Computed net spin moment per atom, lattice parameter c and degree of spin polarisation near the Fermi level across crystals of space group P-6m2 that contain sulfur

For 11 crystals of space group P-6m2 that contain sulfur, we calculated the net spin moment per atom, lattice parameter c and degree of spin polarisation near the Fermi level using rVV10 as implemented in the unnamed plane-wave code, and the results are collected here.

| crystal | net moment per atom (μB) | c (Å) | degree of spin polarisation (%) |
|---|---|---|---|
| NbFeS4 | 0.3 | 11.72 | 22.9 |
| FeSbSe2S2 | 0.3 | 11.81 | 30.7 |
| VFeSe2S2 | 0.4 | 12.08 | 27.6 |
| VCrS4 | 0.1 | 12.08 | 35.0 |
| NbFeSe2S2 | 0.3 | 12.09 | 16.6 |
| NbVS4 | 0.2 | 12.14 | 25.6 |
| TaFeSe2S2 | 0.3 | 12.19 | 13.2 |
| ReMoS4 | 0.1 | 12.20 | 24.6 |
| VSbS4 | 0.2 | 12.27 | 10.2 |
| TiTeS | 0.0 | 13.11 | 23.1 |
| ZrVTe2S2 | 0.1 | 13.78 | 30.8 |

Among these crystals, VCrS4 has the highest degree of spin polarisation near the Fermi level (35.0 %) and VSbS4 the lowest (10.2 %). Here the degree of spin polarisation near the Fermi level and the net spin moment per atom appear largely unrelated. The degree of spin polarisation near the Fermi level hardly separates NbFeS4 (22.9 %) from TiTeS (23.1 %), whereas the net spin moment per atom does (0.3 μB versus 0.0 μB).